# Crystals of two elements: cohesive energies

The table covers 10 crystals of two elements. Its columns give the cohesive energies, computed with AFQMC in the unnamed code with VASP 6.6.1. The geometries come from an earlier relaxation with r2SCAN+rVV10. The mean atomic mass is not a calculated result. It follows directly from the formula.

```
crystal           cohesive energy (eV/atom)  mean atomic mass (u)
MgC2 (rutile)                          5.31                    16
BN (zinc blende)                       6.79                    12
BN (P-6m2)                             6.77                    12
SrO (P4/nmm)                           4.90                    52
BN (wurtzite)                          6.77                    12
CS2 (rutile)                           4.17                    25
PbO (P4/nmm)                           4.30                   112
BN (Fmm2)                              6.78                    12
PbS (Cmcm)                             3.76                   120
PbS (P4/nmm)                           3.64                   120
```

BN (zinc blende) has the highest cohesive energy in the table, at 6.79 eV/atom. PbS (P4/nmm) has the lowest cohesive energy, at 3.64 eV/atom. On the whole, a crystal with a higher cohesive energy has a lower mean atomic mass. This is a tendency, not a law. SrO is an exception. Its cohesive energy is higher than that of CS2 (4.90 eV/atom against 4.17 eV/atom). Yet its mean atomic mass is higher: 52 u against 25 u.